Crystals of three elements and their computed Debye temperature, mean nearest-neighbour distance and Poisson's ratio

For 15 crystals of three elements I ran PET-MAD-S 1.6 calculations in UPET. The table shows the resulting Debye temperature, mean nearest-neighbour distance and Poisson's ratio.

| crystal | structure | elastic Debye temperature (K) | mean nearest-neighbour distance (Å) | Poisson's ratio |
|---|---|---|---|---|
| Sc2GaN3 | I4/mmm | 791 | 2.140 | 0.21 |
| HfTiC2 | P4/mmm | 642 | 2.250 | 0.19 |
| TaNbN2 | Pmm2 | 639 | 2.216 | 0.19 |
| GaBP2 | Cm | 628 | 2.072 | 0.20 |
| Re2MoO9 | P-3m1 | 603 | 1.863 | 0.28 |
| MoGeC2 | R3m | 526 | 1.995 | 0.30 |
| TaNb2C3 | Immm | 525 | 2.224 | 0.27 |
| Lu2ScAl9 | P-3m1 | 429 | 2.915 | 0.20 |
| Ga4As3P | P-43m | 342 | 2.413 | 0.23 |
| MgPbS2 | R-3m | 305 | 2.740 | 0.26 |
| Ni3Sn2P2 | R-3m | 296 | 2.339 | 0.34 |
| Th3ScAs4 | Pm-3m | 289 | 2.958 | 0.25 |
| CaWS4 | I4_1/a | 236 | 2.325 | 0.33 |
| Ba2SbI | P4/mmm | 165 | 3.471 | 0.27 |
| HgPbBi2 | P3m1 | 87 | 2.940 | 0.41 |

I see a tendency for a larger mean nearest-neighbour distance to come with a lower Debye temperature, with a few entries that don't follow it. I'd point to HfTiC2 and MoGeC2 as one exception. The mean nearest-neighbour distance is 2.250 Å for HfTiC2 and 1.995 Å for MoGeC2, while the Debye temperature is 642 K for HfTiC2 and 526 K for MoGeC2, so the Debye temperature of HfTiC2 is higher despite its larger mean nearest-neighbour distance. The mean nearest-neighbour distance of Lu2ScAl9 (2.915 Å) is very close to that of HgPbBi2 (2.940 Å). Their Debye temperature is not: I get 429 K and 87 K.